The minimum direct gaps of crystals of space group P4/mmm that contain fluorine

Here are 8 crystals of space group P4/mmm that contain fluorine with their minimum direct gaps. None of these numbers were measured. They come from PBE calculations run in GPAW 26.7.0. Before these calculations, the structures had been relaxed with PBEsol. The mean atomic mass is bookkeeping. It follows from the formula of each crystal.

| crystal | mean atomic mass (u) | minimum direct gap (eV) |
|---|---|---|
| Li2ClF | 17 | 6.6 |
| Na2ClF | 25 | 5.3 |
| Al2InF9 | 28 | 5.3 |
| AlTlF4 | 51 | 4.3 |
| ScAgF4 | 38 | 2.5 |
| Ag2ClF | 68 | 2.3 |
| TaO2F | 58 | 2.3 |
| InHF2 | 38 | 2.1 |

At the top for minimum direct gap stands Li2ClF, with 6.6 eV. At the bottom stands InHF2, with 2.1 eV. The minimum direct gap and the mean atomic mass tend to move in opposite directions. Where the minimum direct gap is larger, the mean atomic mass is usually lower. Not every crystal fits. AlTlF4 has a larger minimum direct gap than InHF2, 4.3 eV against 2.1 eV. Yet its mean atomic mass is higher, 51 u against 38 u.